Runs with LDA in Quantum ESPRESSO 7.5 give the minimum direct gap and effective electron mass of 9 crystals that contain silicon shown below. A prior relaxation with PBEsol supplies the structures used here. Mean atomic masses come from the chemical formulas, not from the calculations.

```json
[
  {"crystal": "Hf2SiN4", "structure": "Cc", "minimum direct gap (eV)": 2.4, "electron mass (mₑ)": 1.310, "mean atomic mass (u)": 63},
  {"crystal": "SiGeO4", "structure": "C2", "minimum direct gap (eV)": 4.0, "electron mass (mₑ)": 0.617, "mean atomic mass (u)": 27},
  {"crystal": "Si3N4", "structure": "I-43d", "minimum direct gap (eV)": 4.1, "electron mass (mₑ)": 0.603, "mean atomic mass (u)": 20},
  {"crystal": "SiO2", "structure": "I-42d", "minimum direct gap (eV)": 5.6, "electron mass (mₑ)": 0.553, "mean atomic mass (u)": 20},
  {"crystal": "LiSiBS4", "structure": "I-4", "minimum direct gap (eV)": 2.8, "electron mass (mₑ)": 0.493, "mean atomic mass (u)": 25},
  {"crystal": "ZrSiC2", "structure": "P6_3mc", "minimum direct gap (eV)": 0.8, "electron mass (mₑ)": 0.459, "mean atomic mass (u)": 36},
  {"crystal": "SiGeN2O", "structure": "P2_1", "minimum direct gap (eV)": 3.8, "electron mass (mₑ)": 0.429, "mean atomic mass (u)": 29},
  {"crystal": "TiSiC2", "structure": "P6_3mc", "minimum direct gap (eV)": 1.0, "electron mass (mₑ)": 0.349, "mean atomic mass (u)": 25},
  {"crystal": "ZnSiN2", "structure": "R3m", "minimum direct gap (eV)": 0.8, "electron mass (mₑ)": 0.243, "mean atomic mass (u)": 30}
]
```

As a rule, where the mean atomic mass is higher, the minimum direct gap is smaller. Exceptions exist, among them SiGeN2O and TiSiC2. The mean atomic mass of SiGeN2O is higher (29 u versus 25 u), while its minimum direct gap is larger (3.8 eV versus 1.0 eV). Hf2SiN4 and ZnSiN2 likewise go against the tendency. The mean atomic mass of Hf2SiN4 is higher (63 u against 30 u), while its minimum direct gap is larger (2.4 eV against 0.8 eV for ZnSiN2).